Calculated defect formation energy and gap between filled and empty levels of point defects in crystals that contain tellurium

Below are 12 point defects in crystals that contain tellurium with their defect formation energy and gap between filled and empty levels. All values are calculated, with r2SCAN in VASP.

| crystal | crystal structure | defect | defect formation energy (eV) | gap between filled and empty levels (eV) |
|---|---|---|---|---|
| Cd3TeSe2 | Cmc2_1 | Se-on-Cd antisite (next to 3 Se and 1 Te), cell of 36 atoms | 2.88 | 1.00 |
| Li4Nb3Mn3Te2O16 | Cm | Li vacancy (site 1 of 4), cell of 27 atoms | 2.41 | 0.79 |
| Bi2Sb4Te9 | – | Te vacancy (site 8 of 9), sheet, cell of 29 atoms | 1.42 | 0.76 |
| Zn2Cd3Te3S2 | R3m | S vacancy (next to 3 Cd and 1 Zn), cell of 29 atoms | 3.23 | 0.75 |
| Cd5Hg2Te6Se | Imm2 | Cd-on-Hg antisite, cell of 28 atoms | −0.76 | 0.64 |
| ZnCd5Te5S | P3m1 | S-on-Te antisite (site 2 of 5), cell of 36 atoms | −0.04 | 0.61 |
| CdTe | wurtzite | Cd interstitial, cell of 37 atoms | 1.60 | 0.39 |
| MgAg2GeTe4 | I-42m | Ge-on-Mg antisite, cell of 32 atoms | 2.55 | 0.00 |
| RuTe2 | Pa-3 | Li interstitial, cell of 25 atoms | 0.82 | 0.00 |
| CuAgHgGeTe4 | I-4 | Te-on-Ge antisite, cell of 32 atoms | 1.45 | 0.00 |
| GaInCu2Te4 | I-4 | In interstitial, cell of 33 atoms | 2.24 | 0.00 |
| CdHg2Te2Se | P3m1 | Cd vacancy, cell of 23 atoms | 2.64 | 0.00 |

Knowing the defect formation energy of a crystal in this table tells little about its gap between filled and empty levels.

I consider only neutral defects, with energies given for atoms exchanged with the pure elements.